I calculated the mean nearest-neighbour distance, band gap and formation energy of 11 crystals of space group P-1 with PBEsol, using GPAW, and collected the results in the table below.

| crystal | mean nearest-neighbour distance (Å) | band gap (eV) | formation energy (eV/atom) |
|---|---|---|---|
| RhSb2Se8 | 2.5318 | 0.00 | −0.1536 |
| AlCu | 2.4509 | 0.00 | −0.2317 |
| Rh2SbSe8 | 2.4997 | 0.00 | −0.2743 |
| Pb8Te6SeS | 3.0908 | 0.47 | −0.3962 |
| Hf4ZnAlGa5Ag | 2.7305 | 0.00 | −0.3994 |
| Tl2SiSe3 | 2.5422 | 1.33 | −0.4148 |
| VCdBiO6 | 1.8901 | 0.85 | −1.4401 |
| VCdAsO6 | 1.8045 | 1.38 | −1.6090 |
| Na3Y3Se2S4 | 2.7721 | 1.99 | −1.8450 |
| V2O5 | 1.6683 | 1.82 | −2.2238 |
| Zr2HfSnO8 | 2.0757 | 2.62 | −3.0381 |

Of all the crystals here, RhSb2Se8 has the highest formation energy (−0.1536 eV/atom) and Zr2HfSnO8 the lowest formation energy (−3.0381 eV/atom). The formation energy and the band gap tend to run against each other: where the formation energy is higher, the band gap is mostly smaller. This does not hold for Pb8Te6SeS and Hf4ZnAlGa5Ag: Pb8Te6SeS has the higher formation energy of the two, −0.3962 eV/atom against −0.3994 eV/atom, and still the larger band gap, 0.47 eV against 0.00 eV. Averaged over the 4 crystals that contain oxygen, the formation energy is −2.0777 eV/atom. For the rest it is −0.5307 eV/atom.